## Crystals that contain copper: degree of spin polarisation near the Fermi level, maximum atomic spin moment, volume per atom and density of states near the Fermi level

The table lists the degree of spin polarisation near the Fermi level, maximum atomic spin moment, volume per atom and density of states near the Fermi level of 7 crystals that contain copper, calculated with PBEsol in VASP.

| crystal | structure | degree of spin polarisation (%) | max. spin moment of an atom (μB) | volume per atom (Å³) | DOS within 0.2 eV of the Fermi level (states/eV per atom) |
|---|---|---|---|---|---|
| VCu8 | I4/mmm | 33 | 1.74 | 11.724 | 0.741 |
| TiCo2Cu | P3m1 | 31 | 1.58 | 11.852 | 0.955 |
| NiCuRh | P3m1 | 27 | 0.62 | 11.984 | 1.180 |
| Cu2PtRh | P3m1 | 7 | 0.32 | 13.103 | 1.014 |
| CoCuW4 | R-3m | 5 | 0.66 | 15.681 | 1.074 |
| TiCu4Mo | F-43m | 3 | 0.25 | 12.764 | 1.269 |
| BeCu3O4 | P3m1 | 2 | 0.22 | 9.742 | 0.776 |

The calculated density of states near the Fermi level was highest for TiCu4Mo (1.269 states/eV per atom) and lowest for VCu8 (0.741 states/eV per atom). Crystals with a larger volume per atom mostly had a higher density of states near the Fermi level as well. Cu2PtRh and NiCuRh did not follow this tendency. Cu2PtRh had the larger volume per atom of the two (13.103 Å³ against 11.984 Å³), but its density of states near the Fermi level of 1.014 states/eV per atom was lower than the 1.180 states/eV per atom of NiCuRh. VCu8 and TiCo2Cu had nearly the same volume per atom (11.724 Å³ and 11.852 Å³), but their density of states near the Fermi level differed clearly (0.741 states/eV per atom against 0.955 states/eV per atom).